# Computed change in volume per atom, distance to the site's neighbours and density of states near the Fermi level across point defects in crystals that contain boron

Below are 10 point defects in crystals that contain boron with their change in volume per atom, distance to the site's neighbours and density of states near the Fermi level, as calculated in GPAW with PBEsol.

```
crystal	crystal structure	defect	change in volume (%)	mean distance to neighbours (Å)	DOS within 0.4 eV of the Fermi level (states/eV per atom)
Pd3B	Pnma	25% C	-0.03	2.127	0.420
NbMoB4	P6/mmm	Ta-doped, cell of 24 atoms	0.00	2.411	0.380
WB2	P6_3/mmc	6.25% Ta	0.36	2.352	0.273
Mn2B	I4/mcm	C-doped, cell of 24 atoms	-0.43	2.122	0.987
HfB2	P6/mmm	Sc-doped, cell of 24 atoms	-0.09	2.495	0.097
AlB2	P6/mmm	Cd-doped, cell of 24 atoms	3.84	2.478	0.140
LuOs3B2	P6/mmm	P-doped, cell of 36 atoms	1.78	2.307	0.537
Mo5SiB2	I4/mcm	P-doped, cell of 32 atoms	1.60	2.419	0.640
YNi4B	P6/mmm	25% C	-0.46	1.974	0.570
CoNiB2	Amm2	16.7% Au	4.72	2.300	0.418
```

- In terms of distance to the site's neighbours, YNi4B with 25% C sits at the low end with 1.974 Å and Sc-doped HfB2 at the high end with 2.495 Å.
- There is a rough trend that the density of states near the Fermi level is lower where the distance to the site's neighbours is larger.
- P-doped Mo5SiB2 and CoNiB2 with 16.7% Au go the other way. Although the distance to the site's neighbours of P-doped Mo5SiB2 (2.419 Å) is larger than that of CoNiB2 with 16.7% Au (2.300 Å), the density of states near the Fermi level of P-doped Mo5SiB2 (0.640 states/eV per atom) is higher than that of CoNiB2 with 16.7% Au (0.418 states/eV per atom).
- Compare Pd3B with 25% C and C-doped Mn2B. Their distances to the site's neighbours are close, 2.127 Å and 2.122 Å, while their densities of states near the Fermi level are clearly apart, 0.420 states/eV per atom and 0.987 states/eV per atom.